Computed mean nearest-neighbour distance, density and formation energy of selected crystals that contain hafnium

This table lists the mean nearest-neighbour distance, density and formation energy of 12 crystals that contain hafnium, calculated with MACE-MPA-0 in MACE. Unlike the other columns, the mean atomic mass is obtained from the formula alone.

<table>
<tr><th>crystal</th><th>structure</th><th>mean nearest-neighbour distance (Å)</th><th>mean atomic mass (u)</th><th>density (g/cm³)</th><th>formation energy (eV/atom)</th></tr>
<tr><td>Zr2HfTiSi4O16</td><td>C2</td><td>1.74</td><td>32</td><td>5.44</td><td>-3.1284</td></tr>
<tr><td>Mg7Hf</td><td>Fm-3m</td><td>3.18</td><td>44</td><td>3.19</td><td>0.0953</td></tr>
<tr><td>ZrHf2TiO8</td><td>P-42m</td><td>2.01</td><td>52</td><td>7.82</td><td>-3.5103</td></tr>
<tr><td>Zr2HfS6</td><td>I4/mmm</td><td>2.70</td><td>61</td><td>5.01</td><td>-1.2777</td></tr>
<tr><td>ZrHf2Cr2N5</td><td>R3m</td><td>2.17</td><td>62</td><td>9.75</td><td>-1.2270</td></tr>
<tr><td>Zr2HfTiSi4</td><td>Pmm2</td><td>2.67</td><td>65</td><td>6.29</td><td>-0.5307</td></tr>
<tr><td>HfV2Si</td><td>Heusler</td><td>2.68</td><td>77</td><td>8.59</td><td>-0.1691</td></tr>
<tr><td>HfTiC</td><td>Cmmm</td><td>2.18</td><td>79</td><td>9.01</td><td>-0.6551</td></tr>
<tr><td>HfGe3</td><td>I4/mmm</td><td>2.74</td><td>99</td><td>8.86</td><td>-0.1917</td></tr>
<tr><td>Hf2C</td><td>rutile</td><td>2.27</td><td>123</td><td>12.50</td><td>-0.6653</td></tr>
<tr><td>HfW</td><td>Cmmm</td><td>2.88</td><td>181</td><td>16.30</td><td>0.1471</td></tr>
<tr><td>HfOs</td><td>CsCl type</td><td>2.82</td><td>184</td><td>17.76</td><td>-0.7076</td></tr>
</table>

Values of the density lie between 3.19 g/cm³, for Mg7Hf, and 17.76 g/cm³, for HfOs. As a tendency, the mean atomic mass is higher for crystals whose density is higher. The tendency does not hold for ZrHf2Cr2N5 and HfV2Si. Although the density of ZrHf2Cr2N5 is higher (9.75 g/cm³ compared with 8.59 g/cm³), its mean atomic mass, 62 u, is lower than that of HfV2Si, 77 u. That HfV2Si is less dense than ZrHf2Cr2N5 while having heavier atoms is explained by the space they occupy. Each atom of HfV2Si takes up 14.90 Å³, against 10.60 Å³ in ZrHf2Cr2N5. Averaged over the 5 crystals that contain zirconium, the density is 6.86 g/cm³, while the remaining crystals average 10.89 g/cm³.